Calculated surface energy, mean nearest-neighbour distance, density of states near the Fermi level and maximum atomic spin moment of films with (100) faces

The data set covers 12 films with (100) faces. For each of them it gives the surface energy, mean nearest-neighbour distance, density of states near the Fermi level and maximum atomic spin moment, calculated with PBEsol using the unnamed plane-wave code.

| crystal | crystal structure | film | surface energy (J/m²) | mean nearest-neighbour distance (Å) | DOS within 0.2 eV of the Fermi level (states/eV per atom) | max. spin moment of an atom (μB) |
|---|---|---|---|---|---|---|
| Mn2Fe2Co(100) | C2/m | 17.2 Å | 3.263 | 2.381 | 1.286 | 2.756 |
| Co6Ru(100) | C2/m | 7.8 Å | 3.162 | 2.402 | 1.502 | 1.743 |
| MnFe5(100) | C2/m | 3.4 Å | 3.146 | 2.294 | 1.416 | 2.593 |
| CrNi3(100) | I4/mmm | 5.2 Å | 2.893 | 2.408 | 1.505 | 2.593 |
| FeCo2Ni2(100) | C2/m | 14.2 Å | 2.885 | 2.411 | 1.143 | 2.629 |
| Ti3Cr2N5(100) | C2/m | 8.4 Å | 2.611 | 1.948 | 0.553 | 1.745 |
| Fe2Ni(100) | C2/m | 6.1 Å | 2.422 | 2.431 | 0.906 | 2.756 |
| FeNi(100) | C2 | 6.0 Å | 2.392 | 2.429 | 0.989 | 2.790 |
| LaFeSi(100) | P4/nmm | 4.0 Å | 1.415 | 2.379 | 0.448 | 1.193 |
| BaFe2As2(100) | I4/mmm | 7.8 Å | 1.169 | 2.496 | 0.776 | 1.761 |
| NaMnP(100) | P4/nmm | 11.1 Å | 1.160 | 2.468 | 0.557 | 2.508 |
| VO2(100) | rutile | 9.1 Å | 0.698 | 1.825 | 0.418 | 1.036 |

As a tendency, density of states near the Fermi level and surface energy rise together. Entries with a higher density of states near the Fermi level generally show a higher surface energy. One exception is CrNi3(100): its density of states near the Fermi level is higher than that of Mn2Fe2Co(100) (1.505 states/eV per atom against 1.286 states/eV per atom), yet its surface energy is lower, at 2.893 J/m² against 3.263 J/m². The 3 crystals that contain cobalt have a mean density of states near the Fermi level of 1.310 states/eV per atom. For the others, the mean is 0.841 states/eV per atom.